We calculated the band gap, effective hole mass and effective electron mass of 14 crystals that contain silicon with LDA, using GPAW, and list them in the following table. All calculations used structures relaxed beforehand with PBEsol. Mean atomic masses follow directly from the formulas and are not calculation results.

```
crystal           mean atomic mass (u)  band gap (eV)  hole mass (mₑ)  electron mass (mₑ)
MgAg2SiTe4 (I-4)                  97.3            0.7           0.219               0.090
SiGeSn2O8 (Pmmm)                  38.8            1.0           1.670               0.222
SiGe2SnO8 (Pm)                    35.0            1.7           1.349               0.257
Si2GePbO8 (C2/m)                  38.7            1.3           1.384               0.262
Mg2SiSnN4 (Pc)                    31.4            2.4           1.123               0.273
HfSiGe2O8 (Immm)                  40.0            2.3           1.557               0.317
HfSi2SnO8 (Immm)                  40.1            2.5           1.528               0.352
Si3SnO8 (C2/m)                    27.6            3.3           1.320               0.380
Si3Ge3N8 (Cc)                     29.6            3.4           1.417               0.400
HfSiGe4N8 (R3m)                   43.5            1.9           0.786               0.455
Si3GeO8 (P2/m)                    23.7            3.8           1.255               0.481
SiO2 (Fddd)                       20.0            5.5           2.299               0.521
SiGeSn2O8 (P3)                    38.8            2.7           2.919               0.642
SiGeS4 (I-4)                      38.2            2.2           1.085               0.774
```

SiGeS4 has the largest effective electron mass (0.774 mₑ) and MgAg2SiTe4 the smallest effective electron mass (0.090 mₑ). The effective electron mass is usually larger where the band gap is larger.

Si3SnO8 runs against this trend: its band gap is larger than that of SiGeS4 (3.3 eV against 2.2 eV), yet its effective electron mass is smaller (0.380 mₑ against 0.774 mₑ). The same kind of exception is seen for Mg2SiSnN4 relative to HfSiGe4N8. The band gap of Mg2SiSnN4 is larger at 2.4 eV versus 1.9 eV, yet its effective electron mass of 0.273 mₑ is smaller than the 0.455 mₑ found for HfSiGe4N8.